**Computed maximum zone-centre phonon frequency without LO shift, effective hole mass, effective electron mass and density for crystals of space group C2/m**

The table below gives the maximum zone-centre phonon frequency without LO shift, effective hole mass, effective electron mass and density of 11 crystals of space group C2/m, all calculated with PBE+D3(BJ) in VASP 6.6.1.

```
crystal,"max. phonon at Γ, no LO shift (cm⁻¹)",hole mass (mₑ),electron mass (mₑ),density (g/cm³)
InSe,211.54,0.2,0.2,6.21
As2Se3,241.46,0.2,0.2,5.61
B2PN,1246.46,0.5,0.2,2.31
CdHgBr4,151.25,1.0,0.3,5.93
GaAgBr4,227.81,1.1,0.4,5.13
LiAsI4,257.91,0.9,0.4,5.06
CdHgCl4,217.75,1.3,0.4,4.93
MgCdCl4,296.67,1.5,0.5,3.27
CaMgH4O4,3738.11,1.4,0.5,2.37
LiAsBr4,288.25,0.9,0.5,4.24
AlCl3,441.47,1.6,1.1,2.48
```

The maximum zone-centre phonon frequency without LO shift ranges from 151.25 cm⁻¹ for CdHgBr4 up to 3738.11 cm⁻¹ for CaMgH4O4. If you compare two crystals, the one with the higher maximum zone-centre phonon frequency without LO shift usually has the lower density. As2Se3 goes against this: its maximum zone-centre phonon frequency without LO shift is higher than that of CdHgCl4 (241.46 cm⁻¹ against 217.75 cm⁻¹), yet its density is higher (5.61 g/cm³ against 4.93 g/cm³).